# Calculated Debye temperature and band gap of crystals that contain selenium

The table below lists the Debye temperature and band gap of 15 crystals that contain selenium, and every value in it was calculated with HSE06 in the unnamed code.

```
crystal       structure  elastic Debye temperature (K)  band gap (eV)
Zr2TeSe            Amm2                            365           0.00
Al3InSe4          Pm-3m                            289           0.00
Cd3PbSe4          Pm-3m                            229           0.00
CdPb3Se4          Pm-3m                            208           0.00
Pd3Se2              R32                            254           0.00
Mg3Te2Se           Immm                            317           1.14
Mg6Te5Se           C2/m                            304           1.18
Ga2CuPSe2         I-4m2                            324           1.28
Mg6TeSe5           C2/m                            371           2.17
Mg2Cd3Se5         I-4m2                            210           2.20
ZnSe                R3m                            275           2.36
MgSe          rock salt                            397           2.66
Zn3Be3Te4Se2         P1                            291           2.73
Zn3Be3TeSe5          Cm                            326           2.89
LiGaSe2           I-42d                            253           3.16
```

The band gap and the Debye temperature do not seem to follow each other in any clear way for the crystals listed. Averaged over the 3 crystals that contain cadmium, the Debye temperature is 216 K. For all the other crystals, the average is 314 K.

A calculation of this kind does not reveal whether each crystal can be made in practice, and some of the crystals here exist only on paper.